Table of crystals of space group Pmm2 that contain tin with their minimum optical phonon frequency, bulk modulus and formation energy

Calculations with MACE-MPA-0, run in MACE 0.3.16, provide the minimum optical phonon frequency, bulk modulus and formation energy of the 10 crystals of space group Pmm2 that contain tin in the table below.

```
crystal,min. optical phonon at Γ (cm⁻¹),bulk modulus (GPa),formation energy (eV/atom)
SiGeSn2,53,51,0.12
ZnSnSbP,58,55,-0.09
CuAg5Sn2,46,68,0.02
Ag5PdSn2,39,72,-0.10
AgPd2Sn,51,106,-0.33
Ni3Au3Sn2,22,106,-0.01
CuPd2Sn,70,122,-0.35
Ni3Pd3Sn2,88,147,-0.28
Ta3Nb3Sn2,62,158,-0.13
Ni12Sn3Sb,67,165,-0.17
```

When we move to crystals whose formation energy is higher, the bulk modulus mostly becomes lower. Ta3Nb3Sn2 runs against this tendency: its formation energy is higher than that of AgPd2Sn (-0.13 eV/atom against -0.33 eV/atom), yet its bulk modulus is higher (158 GPa against 106 GPa). On average, the formation energy is -0.27 eV/atom for the 4 crystals that contain palladium and -0.04 eV/atom for the rest. Of all entries, SiGeSn2 has the highest formation energy, at 0.12 eV/atom, and CuPd2Sn the lowest formation energy, at -0.35 eV/atom.